# Table of density of states near the Fermi level, mean nearest-neighbour distance, work function and surface energy for films with (010) faces

For 14 films with (010) faces, the density of states near the Fermi level, mean nearest-neighbour distance, work function and surface energy below were calculated with PBEsol in the unnamed code.

```
crystal,crystal structure,film,DOS within 0.2 eV of the Fermi level (states/eV per atom),mean nearest-neighbour distance (Å),work function (eV),surface energy (J/m²)
CoPt2Rh(010),C2/m,6.7 Å,1.6,2.54,4.919,2.424
Fe3NiPdPt(010),Amm2,3.7 Å,0.9,2.43,4.818,2.357
FeNiB(010),Ima2,7.5 Å,0.8,2.03,4.051,3.244
VW3(010),Cmmm,8.9 Å,0.8,2.63,4.876,3.453
NbTe2(010),C2/m,5.4 Å,0.7,2.68,5.150,0.694
FeNiB2(010),Amm2,7.1 Å,0.6,1.92,4.821,3.343
TaNbC2(010),R-3m,7.9 Å,0.5,2.14,3.989,3.582
NbWO4(010),Cmmm,10.6 Å,0.5,1.96,4.613,1.323
NiPdSiGe(010),Pmn2_1,10.9 Å,0.4,2.37,4.654,1.609
TaNb2WO8(010),Cmm2,10.5 Å,0.4,1.95,4.197,1.289
Lu2AlGaB8(010),Amm2,4.6 Å,0.4,1.94,4.121,2.874
PtSi(010),Pnma,7.2 Å,0.4,2.37,4.937,1.715
AgAu3(010),C2/m,7.2 Å,0.3,2.79,4.857,1.234
Hf2TiC3(010),Cmmm,6.8 Å,0.2,2.22,4.257,1.992
```

NbTe2(010) has the largest work function in the table (5.150 eV), and TaNbC2(010) has the smallest (3.989 eV). As a rule, a larger work function goes with a larger mean nearest-neighbour distance in this table. Compare FeNiB2(010) and TaNbC2(010): the work function is 4.821 eV against 3.989 eV, the mean nearest-neighbour distance 1.92 Å against 2.14 Å, so FeNiB2(010) combines a larger work function with a mean nearest-neighbour distance that is smaller.